I computed the net spin moments per atom of 12 crystals of space group P-3m1 at the LDA level with FLEUR, and the table below summarizes the values. All calculations used structures that had previously been relaxed with PBEsol. I derived the mean atomic mass from the chemical formula, not from the calculations.

| crystal | mean atomic mass (u) | net moment per atom (μB) |
|---|---|---|
| Sc5FeN6 | 30.4 | 0.083 |
| LuScMn2O6 | 42.6 | 0.737 |
| Mn3Ga2Co6Si | 57.2 | 1.086 |
| TiNbCrN3 | 39.1 | 0.292 |
| Co3Pd | 70.8 | 1.310 |
| Sc5NiN6 | 30.6 | 0.078 |
| Al2Co | 37.6 | 0.092 |
| Mn3Ga2Co6Ge | 60.9 | 1.089 |
| Ho2SO2 | 78.8 | 1.600 |
| Mn3Ga2Co6Sn | 64.7 | 1.095 |
| Mn2CoNiSi2 | 47.3 | 0.703 |
| CsVMo2O8 | 42.0 | 0.167 |

Of the crystals in the table, Ho2SO2 has the largest net spin moment per atom (1.600 μB) and Sc5NiN6 the smallest (0.078 μB). Looking at the mean atomic masses and net spin moments per atom together, a higher mean atomic mass is mostly accompanied by a larger net spin moment per atom.

For Sc5NiN6 and Sc5FeN6, the trend is reversed: Sc5NiN6 has the higher mean atomic mass of the two (30.6 u and 30.4 u), but the net spin moment per atom of Sc5NiN6 (0.078 μB) is smaller than that of Sc5FeN6 (0.083 μB). I find a mean net spin moment per atom of 0.151 μB for the 3 crystals that contain nitrogen, and 0.875 μB for the rest. The net spin moment per atom increases monotonically along Mn3Ga2Co6Si 1.086 μB, Mn3Ga2Co6Ge 1.089 μB, Mn3Ga2Co6Sn 1.095 μB, where only one element changes down a group. I should add that these results say nothing about whether each crystal can actually be made. Some have not been made and exist only on paper.